Using SIESTA at the PW91 level, we have calculated the volume per atom, lattice parameter c and formation energy of 9 crystals of the NiAs type, and the table below sets them side by side.

\begin{tabular}{lrrr}
\hline
crystal & volume per atom (Å³) & c (Å) & formation energy (eV/atom) \\
\hline
SiC & 8.669 & 4.7896 & 0.5782 \\
CoAs & 14.041 & 5.0510 & -0.1436 \\
NiAs & 14.759 & 5.0792 & -0.1990 \\
PdSi & 16.074 & 5.7310 & -0.3482 \\
HfSi & 20.148 & 6.6558 & -0.4562 \\
NbP & 16.112 & 6.7227 & -0.9827 \\
ZrS & 17.823 & 7.0919 & -1.7549 \\
ZrTe & 24.410 & 7.9624 & -0.8534 \\
LiAg & 16.609 & 8.8278 & -0.1842 \\
\hline
\end{tabular}

We can see a general tendency here: where the volume per atom is larger, the lattice parameter c is mostly larger as well. HfSi is one case that doesn't fit. Its volume per atom of 20.148 Å³ is larger than the 16.609 Å³ of LiAg. Its lattice parameter c of 6.6558 Å is smaller than the 8.8278 Å of LiAg. The volume per atom ranges from 8.669 Å³ for SiC up to 24.410 Å³ for ZrTe.